Data set: density of states near the Fermi level and defect formation energy of nitrogen vacancies

This data set contains 16 nitrogen vacancies. For each, Quantum ESPRESSO with PBE provides the calculated density of states near the Fermi level and defect formation energy.

| crystal | crystal structure | defect | DOS within 0.4 eV of the Fermi level (states/eV per atom) | defect formation energy (eV) |
|---|---|---|---|---|
| ZrNbN2 | P-3m1 | N vacancy (next to 6 Zr), cell of 31 atoms | 0.3 | 3.386 |
| TaWCN | Pmm2 | N vacancy, cell of 31 atoms | 0.2 | 3.893 |
| Zr2HfCN2 | P3m1 | N vacancy (next to 3 Hf and 3 Zr), cell of 23 atoms | 0.3 | 3.151 |
| Zr3CN | R3c | N vacancy, cell of 29 atoms | 0.6 | 3.446 |
| TaN | P-62m | N vacancy, cell of 35 atoms | 0.2 | 0.973 |
| TaMo7N8 | P3m1 | N vacancy (site 4 of 4), cell of 31 atoms | 0.5 | 1.630 |
| TaMoN2 | P-3m1 | N vacancy, cell of 35 atoms | 0.4 | 2.460 |
| TiMoN2 | P3m1 | N vacancy (site 2 of 4), cell of 31 atoms | 0.5 | 2.781 |
| VWN2 | P6_3/mmc | N vacancy, cell of 31 atoms | 0.4 | 2.459 |
| Ti4C3N | R-3m | N vacancy, cell of 31 atoms | 0.2 | 2.654 |
| ZrTi5N6 | C2/m | N vacancy (next to 6 Ti), cell of 23 atoms | 0.4 | 2.527 |
| NbN | WC type | N vacancy, cell of 53 atoms | 0.2 | 1.907 |
| Zr2Hf3N5 | C2/m | N vacancy (next to 5 Hf and 1 Zr), cell of 29 atoms | 0.3 | 3.247 |
| Hf3NbN4 | Pm-3m | N vacancy (next to 6 Hf), cell of 31 atoms | 0.4 | 3.065 |
| CrWMo2N4 | P-3m1 | N vacancy (next to 3 Cr and 3 Mo), cell of 31 atoms | 0.5 | 1.143 |
| Ti3NbN4 | P4/mmm | N vacancy (next to 1 Nb and 5 Ti), cell of 31 atoms | 0.5 | 2.332 |

The table's highest defect formation energy belongs to the N vacancy in TaWCN (3.893 eV), its lowest to the N vacancy in TaN (0.973 eV). In these data, the defect formation energy does not follow the density of states near the Fermi level in any clear way. For the 4 crystals that contain carbon, the defect formation energy averages 3.286 eV, compared with 2.326 eV for the rest.

Each defect energy describes a neutral defect whose atoms come from or go to the pure elements.